# Table of formation energy and basal-plane Drude plasma energy for crystals of space group P4mm

The table lists the formation energy and basal-plane Drude plasma energy of 6 crystals of space group P4mm, as calculated with PBEsol in VASP 6.6.1.

```
crystal    formation energy (eV/atom)  basal-plane Drude plasma energy (eV)
NiCu2Ir                         0.075                                 5.579
TaAl3Ag2                       -0.033                                 5.543
AlCoCu2                        -0.156                                 4.716
TiAlCoNi                       -0.539                                 3.939
ZrTaV2Ge2                      -0.578                                 3.946
TiAlCoPt                       -0.713                                 4.666
```

On the whole, a higher basal-plane Drude plasma energy goes together with a higher formation energy in this table. The tendency does not hold for every pair. For TiAlCoPt, the basal-plane Drude plasma energy is higher than for TiAlCoNi (4.666 eV and 3.939 eV), but the formation energy is lower (-0.713 eV/atom and -0.539 eV/atom). Among these crystals, the formation energy of NiCu2Ir is the highest, at 0.075 eV/atom. That of TiAlCoPt is the lowest, at -0.713 eV/atom.